### Computed change in volume per atom and distance to the site's neighbours for a set of point defects in crystals that contain molybdenum

Listed in this table are 8 point defects in crystals that contain molybdenum, together with their change in volume per atom and distance to the site's neighbours. All values were calculated with PET-OMat-S+D3(BJ) using UPET 0.3.1.

| crystal | crystal structure | defect | change in volume (%) | mean distance to neighbours (Å) |
|---|---|---|---|---|
| W3MoTe4Se4 | Pmm2 | 25% Bi | 0.75 | 2.875 |
| Mo2Se3S | P-6m2 | 16.7% I | 3.33 | 2.803 |
| Mo2TeSeS2 | P3m1 | I-doped, cell of 24 atoms | 0.10 | 2.724 |
| MoSnS4 | P-6m2 | Bi-doped, cell of 24 atoms | 0.90 | 2.663 |
| WMoTe2Se2 | P3m1 | V-doped, cell of 24 atoms | −0.61 | 2.589 |
| W3MoTe2Se6 | Pmm2 | P-doped, cell of 24 atoms | −0.70 | 2.444 |
| MoSe2 | R3m | P-doped, −0.75% biaxial strain in the (0001) plane, cell of 36 atoms | −0.49 | 2.441 |
| MoSeS | P6_3mc | N-doped, cell of 24 atoms | −1.07 | 2.003 |

Of the crystals in the table, Mo2Se3S with 16.7% I has the largest change in volume per atom, at 3.33 %, and N-doped MoSeS the smallest, at −1.07 %. Crystals with a larger distance to the site's neighbours tend, on the whole, to have a larger change in volume per atom as well. An exception is found in W3MoTe4Se4 with 25% Bi and Mo2Se3S with 16.7% I. The distance to the site's neighbours of W3MoTe4Se4 with 25% Bi is larger (2.875 Å against 2.803 Å), but its change in volume per atom, at 0.75 %, is smaller than that of Mo2Se3S with 16.7% I, at 3.33 %.